For 18 crystals that contain hafnium, the table gives the volume per atom and minimum optical phonon frequency as calculated with PBEsol in GPAW 26.7.0.

| crystal | structure | volume per atom (Å³) | min. optical phonon at Γ (cm⁻¹) |
|---|---|---|---|
| Hf2SiGeO8 | I-4 | 10.04 | 136.98 |
| ZrHfO4 | P-4m2 | 10.97 | 108.51 |
| HfGeO4 | P-42_1m | 11.00 | 89.58 |
| HfNb2MoC4 | C2/m | 11.04 | 51.29 |
| HfZnO3 | R-3 | 11.48 | 109.17 |
| Hf2TiC3 | P-3m1 | 11.54 | 128.14 |
| Hf2GeSnO8 | P2/m | 11.70 | 86.59 |
| Mg2HfTiO6 | Fm-3m | 12.16 | -306.91 |
| HfSiC2 | R3m | 13.05 | 123.57 |
| BaSrHf2O6 | R3m | 14.22 | -135.46 |
| Ba2HfPbO6 | Fm-3m | 14.99 | -88.59 |
| HfMoAs4 | Cm | 17.93 | 115.09 |
| HfAu2 | I4/mmm | 18.08 | 101.53 |
| HfNiSn | half-Heusler | 18.36 | 173.66 |
| HfNiPb | half-Heusler | 19.13 | 143.49 |
| HfTe | WC type | 22.64 | 181.63 |
| ZrHfS4 | I-4m2 | 22.82 | 30.26 |
| BaHfS3 | P3m1 | 24.43 | 74.70 |

HfTe has the highest minimum optical phonon frequency in the table, 181.63 cm⁻¹, and Mg2HfTiO6 has the lowest minimum optical phonon frequency, -306.91 cm⁻¹. Across the table, the minimum optical phonon frequency and the volume per atom vary without a clear pattern between them. Splitting the table, we find a mean minimum optical phonon frequency of -49.78 cm⁻¹ among the 3 crystals that contain barium and 84.84 cm⁻¹ among the remaining ones.

We write imaginary phonon frequencies here with a minus sign. Any such entry indicates that this form of the structure is unstable.